### Calculated minimum optical phonon frequency, volume per atom and formation energy for crystals that contain indium

The table lists the minimum optical phonon frequency, volume per atom and formation energy of 12 crystals that contain indium, calculated with MACE-MPA-0 in MACE. The column for mean atomic mass was derived from the chemical formula, not calculated.

```
crystal             min. optical phonon at Γ (cm⁻¹)  volume per atom (Å³)  formation energy (eV/atom)  mean atomic mass (u)
InP2BrO4 (P4/mmm)                              −465                13.174                     −1.0132                  40.1
K2GaInS4 (I-4)                                   53                28.411                     −0.9714                  48.9
Y2GaInN4 (Pm)                                    76                16.238                     −0.8235                  52.3
LiHf2InO6 (Pmm2)                               −131                14.623                     −2.7664                  57.5
PrInPdO4 (I4mm)                                −116                13.646                     −1.8336                  60.9
HfIn2CdO6 (P-6m2)                              −170                14.491                     −1.9513                  61.7
InCuO (P4_222)                                  −71                18.714                     −0.5229                  64.8
InAgO (Cmme)                                    −56                20.319                     −0.3779                  79.6
Cr4InAuSe8 (F-43m)                               48                22.611                     −0.4888                  82.3
In2Cu3Au (P-6m2)                                −44                17.041                      0.0777                 102.9
In4Co3Au (P3m1)                                  22                18.456                      0.2577                 104.1
In2SbAs (P3m1)                                   41                32.863                     −0.1690                 106.6
```

A larger volume per atom generally went together with a higher minimum optical phonon frequency. One exception was InAgO: its volume per atom was larger than that of Y2GaInN4 (20.319 Å³ against 16.238 Å³), yet its minimum optical phonon frequency was lower (−56 cm⁻¹ against 76 cm⁻¹).

Imaginary phonon frequencies were listed in the table as negative numbers. Where such a value appeared, the structure was taken to be unstable in this form.